### Crystals that contain gallium: volume per atom, formation energy and density

The table below gives the volume per atom, formation energy and density of 11 crystals that contain gallium, calculated with PET-OMat-S in UPET 0.3.1. Unlike the other columns, the mean atomic mass needs no calculation, since the formula alone fixes it.

```
crystal,mean atomic mass (u),volume per atom (Å³),formation energy (eV/atom),density (g/cm³)
Ga3Au (Pm-3n),101.5,18.759,-0.039,9.0
AlGa5Sb6 (C222),92.2,30.054,-0.141,5.1
GaCoAgSb (Pmn2_1),89.6,17.618,0.062,8.4
GaNi2Cu2Ag3 (Pmmm),79.7,14.066,0.042,9.4
MnCr3GaSn (P4mm),66.6,13.291,0.132,8.3
Mn3Ga2Co6Sb (P-3m1),65.0,12.256,-0.202,8.8
AlGa2InP4 (Cm),50.6,22.202,-0.401,3.8
Ga3AsN4 (P3m1),42.5,12.869,-0.088,5.5
Al2GaAsN2 (Imm2),37.8,14.083,-0.699,4.5
AlGa2BP4 (R3m),37.6,18.496,-0.288,3.4
Al2GaN3 (Cmcm),27.6,10.457,-0.967,4.4
```

If we sort the table by density, GaNi2Cu2Ag3 comes out on top with 9.4 g/cm³ and AlGa2BP4 at the bottom with 3.4 g/cm³. As a rule, the crystals with a higher density also have a higher formation energy, though the rule is not strict. The tendency does not hold everywhere. Take Ga3Au and MnCr3GaSn: Ga3Au has the higher density, 9.0 g/cm³ against 8.3 g/cm³, but its formation energy of -0.039 eV/atom is lower than the 0.132 eV/atom of MnCr3GaSn. Look also at Mn3Ga2Co6Sb and Ga3AsN4. The density is higher for Mn3Ga2Co6Sb, with 8.8 g/cm³ against 5.5 g/cm³ for Ga3AsN4. The formation energy of Mn3Ga2Co6Sb, however, is lower: -0.202 eV/atom for Mn3Ga2Co6Sb against -0.088 eV/atom for Ga3AsN4. The mean density is 4.2 g/cm³ for the 5 crystals that contain aluminium and 8.2 g/cm³ for all the others.